I ran 11 crystals of space group I-4 that contain oxygen through SIESTA at the PBE level. The table gives their effective hole masses. The mean atomic mass only depends on the formula. It isn't one of the calculated values.

| crystal | mean atomic mass (u) | hole mass (mₑ) |
|---|---|---|
| ScTa2AlO8 | 46.8 | 1.492 |
| Zr2HfSiO8 | 43.1 | 2.181 |
| LiPbBO4 | 41.3 | 2.739 |
| Ta2GeSnO8 | 56.8 | 0.933 |
| YScTa2O8 | 52.0 | 1.931 |
| LuScTa2O8 | 59.2 | 1.880 |
| YNbSi2O8 | 30.5 | 1.570 |
| ZrHfSiGeO8 | 41.5 | 1.520 |
| LiSiBO4 | 15.7 | 2.342 |
| NaLiB2O4 | 14.4 | 3.402 |
| NaLaZrHfO6 | 52.8 | 1.250 |

There is a rough inverse trend. A higher mean atomic mass mostly comes with a smaller effective hole mass. Zr2HfSiO8 and YNbSi2O8 go against this. Zr2HfSiO8 has the higher mean atomic mass of the two (43.1 u against 30.5 u), but its effective hole mass is larger: 2.181 mₑ against 1.570 mₑ. Ta2GeSnO8 has the smallest effective hole mass here, 0.933 mₑ. At the other end is NaLiB2O4, with 3.402 mₑ.